**Computed elastic constant C12, minimum optical phonon frequency and elastic constant C11 of crystals of three elements**

I ran PET-OMAD-S calculations in UPET 0.3.1 for 6 crystals of three elements, and the table gives the resulting elastic constant C12, minimum optical phonon frequency and elastic constant C11.

| crystal | structure | C12 (GPa) | min. optical phonon at Γ (cm⁻¹) | C11 (GPa) |
|---|---|---|---|---|
| NbAl2Ru3 | P-3m1 | 140.1 | 175 | 369.81 |
| Zn4TeSe3 | P-43m | 47.3 | 60 | 80.38 |
| Ba2RuH6 | Fm-3m | 25.5 | 98 | 75.48 |
| Ca2SbI | R-3m | 18.8 | 49 | 54.23 |
| Na5ICl4 | P4/mmm | 19.6 | -62 | 30.38 |
| InBiS2 | P3m1 | 19.9 | 31 | 16.30 |

At the upper end of the minimum optical phonon frequency values is NbAl2Ru3 with 175 cm⁻¹. At the lower end is Na5ICl4 with -62 cm⁻¹. Crystals with a higher elastic constant C11 tend to have a higher minimum optical phonon frequency as well, although the trend is not strict. This does not hold for Zn4TeSe3 and Ba2RuH6. Although the elastic constant C11 of Zn4TeSe3 is higher (80.38 GPa compared with 75.48 GPa), its minimum optical phonon frequency is lower (60 cm⁻¹ compared with 98 cm⁻¹). For clarity, a negative value in the frequency column should be read as an imaginary frequency, which means the structure is not stable as given.